Calculated values of transverse speed of sound, maximum zone-centre phonon frequency without LO shift, Poisson's ratio and Young's modulus across crystals that contain tungsten

For 13 crystals that contain tungsten, the table reports the transverse speed of sound, maximum zone-centre phonon frequency without LO shift, Poisson's ratio and Young's modulus. All entries come from SevenNet-l3i5 calculations that we run in SevenNet.

```
crystal,structure,transverse speed of sound (km/s),"max. phonon at Γ, no LO shift (cm⁻¹)",Poisson's ratio,Young's modulus (GPa)
CuIrW2,Pmm2,1.78,222.72,0.41,156.42
VW4N5,I4/m,1.87,541.61,0.42,139.44
NbWC,R3m,2.28,525.05,0.37,166.70
TaW3Si5,Cm,2.41,445.39,0.37,173.59
Ta7WCN5,Amm2,2.42,595.89,0.36,241.77
TaAl10W,P312,2.64,324.55,0.36,106.21
HfTi2WSi4,Pmm2,2.89,408.35,0.30,163.78
WSiGe,I4mm,2.94,411.11,0.31,246.65
Ti4W3MoSi8,Pm,2.97,461.82,0.34,180.36
NbW3Si6Ge2,C2/m,3.15,422.07,0.31,238.64
NbWSi2Ge2,C2/m,3.27,385.81,0.28,241.01
W2SiGeO8,Cmm2,3.60,766.13,0.31,264.40
CrW3O12,P4/mmm,3.98,1040.89,0.26,233.41
```

- The Poisson's ratio ranges from 0.26 for CrW3O12 to 0.42 for VW4N5.
- A higher Poisson's ratio mostly goes with a lower transverse speed of sound in this set.
- The trend does not hold for Ti4W3MoSi8 and HfTi2WSi4. Although the Poisson's ratio of Ti4W3MoSi8 is higher (0.34 against 0.30), its transverse speed of sound is higher (2.97 km/s against 2.89 km/s).
- For the 4 entries that contain germanium, the average Poisson's ratio comes to 0.30, while the remaining entries average 0.35.

Calculations of this kind leave open whether each of these crystals can be synthesised. Some of them exist only as computed structures.